## Overview of band gap and surface energy for films with (11-20) faces

Below are 10 films with (11-20) faces with their band gap and surface energy. All values were calculated with PBEsol in VASP.

| crystal | crystal structure | film | band gap (eV) | surface energy (J/m²) |
|---|---|---|---|---|
| CdSe(11-20) | wurtzite | 6.4 Å | 1.764 | 0.33 |
| Cd2HgS3(11-20) | P3m1 | 8.3 Å | 1.285 | 0.35 |
| In2TlP3(11-20) | P3m1 | 4.2 Å | 1.540 | 0.50 |
| AlIn3P4(11-20) | P3m1 | 8.1 Å | 1.736 | 0.63 |
| GaInCu2O4(11-20) | P-3m1 | 4.7 Å | 0.339 | 0.95 |
| Sr2AgPtAs2(11-20) | P-6m2 | 8.7 Å | 0.000 | 0.95 |
| Sc2In(11-20) | P6_3/mmc | 5.0 Å | 0.000 | 1.23 |
| AlCu2Ag2(11-20) | R3m | 5.6 Å | 0.000 | 1.25 |
| AlGaCu2O4(11-20) | P-3m1 | 7.3 Å | 0.967 | 1.26 |
| MoSiC2(11-20) | P6_3mc | 7.7 Å | 0.000 | 2.09 |

Of all the crystals here, MoSiC2(11-20) has the highest surface energy (2.09 J/m²) and CdSe(11-20) the lowest (0.33 J/m²). There is a general tendency for the band gap to be smaller where the surface energy is higher.

Take AlGaCu2O4(11-20) and Sr2AgPtAs2(11-20), which do not fit: the surface energy of AlGaCu2O4(11-20) is higher (1.26 J/m², against 0.95 J/m² for Sr2AgPtAs2(11-20)), whilst its band gap is larger (0.967 eV, against 0.000 eV). Comparing AlIn3P4(11-20) with Cd2HgS3(11-20) turns up another exception. The surface energy of AlIn3P4(11-20) is higher at 0.63 J/m², against 0.35 J/m² for Cd2HgS3(11-20), whereas its band gap is larger, at 1.736 eV against 1.285 eV.